This table presents the substitution energy and maximum gap near the Fermi level of 19 silver-doped crystals. The values were computed with PBEsol using VASP.

| crystal | crystal structure | defect | substitution energy (eV) | max. gap near the Fermi level (eV) |
|---|---|---|---|---|
| TiSiO4 | P321 | Ag-doped, cell of 36 atoms | 12.35 | 2.88 |
| HfSiO4 | F-43m | Ag-doped, cell of 24 atoms | 12.07 | 2.30 |
| SrCdF4 | R-3m | Ag-doped, cell of 24 atoms | 8.93 | 2.40 |
| SnSiO4 | Cmmm | Ag-doped, cell of 24 atoms | 8.87 | 0.81 |
| MgO | rock salt | Ag-doped, cell of 32 atoms | 6.71 | 2.83 |
| MgSiN2 | Pna2_1 | Ag-doped, cell of 32 atoms | 4.69 | 3.07 |
| SrMgSe2 | R-3m | Ag-doped, −1.5% biaxial strain in the (0001) plane, cell of 28 atoms | 4.49 | 1.97 |
| LiSiNO | Pca2_1 | Ag-doped, cell of 32 atoms | 3.85 | 3.47 |
| Na2SO4 | Fddd | Ag-doped, cell of 28 atoms | 3.55 | 3.44 |
| Na2Ta4O11 | R-3c | Ag-doped, cell of 34 atoms | 3.53 | 2.89 |
| Li2PtH4 | I4/mmm | Ag-doped, cell of 28 atoms | 2.81 | 0.77 |
| TiSnO3 | P4mm | Ag-doped, cell of 30 atoms | 2.41 | 0.72 |
| RbNaH2O2 | Pm | Ag-doped, cell of 36 atoms | 1.89 | 2.54 |
| BaMg2P2 | P-3m1 | Ag-doped, cell of 30 atoms | 1.88 | 0.99 |
| Cd5TeSe4 | Imm2 | Ag-doped, cell of 30 atoms | 1.60 | 0.36 |
| CdTe | zinc blende | Ag-doped, cell of 32 atoms | 1.18 | 0.61 |
| ZnCd2Te3 | Imm2 | Ag-doped, cell of 30 atoms | 1.17 | 0.72 |
| Zn4Cd2SeS5 | P3m1 | Ag-doped, cell of 36 atoms | 1.16 | 0.59 |
| MnCuO2 | P-1 | Ag-doped, cell of 32 atoms | 0.46 | 0.39 |

The extremes of the maximum gap near the Fermi level in this set are Ag-doped LiSiNO, at 3.47 eV, and Ag-doped Cd5TeSe4, at 0.36 eV, the former being the largest and the latter the smallest. A higher substitution energy is usually accompanied by a larger maximum gap near the Fermi level in this table. Not every pair follows the trend. Ag-doped HfSiO4, whose substitution energy is higher than that of Ag-doped Na2SO4 (12.07 eV versus 3.55 eV), has a maximum gap near the Fermi level of 2.30 eV, which is smaller than the 3.44 eV found for Ag-doped Na2SO4. Similarly, whereas Ag-doped SnSiO4 has a higher substitution energy than Ag-doped Na2Ta4O11 (8.87 eV and 3.53 eV respectively), the maximum gap near the Fermi level of Ag-doped SnSiO4 is smaller than that of Ag-doped Na2Ta4O11, with values of 0.81 eV and 2.89 eV. Although the substitution energy of Ag-doped RbNaH2O2 (1.89 eV) is close to that of Ag-doped BaMg2P2 (1.88 eV), the two differ markedly in maximum gap near the Fermi level, with 2.54 eV and 0.99 eV. For the 3 crystals that contain tellurium, the maximum gap near the Fermi level averages 0.56 eV. The other crystals have a mean value of 2.00 eV. The defects are neutral, and their energies refer to atoms exchanged with the pure elements.